The density and entropy at 298 K of crystals of space group Cmcm

Calculations with PBEsol in VASP have given us the density and entropy at 298 K of 6 crystals of space group Cmcm, which are set out in the table below.

| crystal | density (g/cm³) | entropy at 298 K (J/(K·mol of atoms)) |
|---|---|---|
| YGa | 5.69 | 38.4 |
| BaSn | 5.59 | 50.1 |
| VInO4 | 4.68 | 19.7 |
| NbB | 7.68 | 15.5 |
| BaPb | 7.10 | 55.4 |
| Al2Cu | 4.55 | 31.7 |

Within this set, the density does not follow the entropy at 298 K in any recognisable way. Among these crystals, NbB has the highest density, at 7.68 g/cm³, while Al2Cu has the lowest, at 4.55 g/cm³.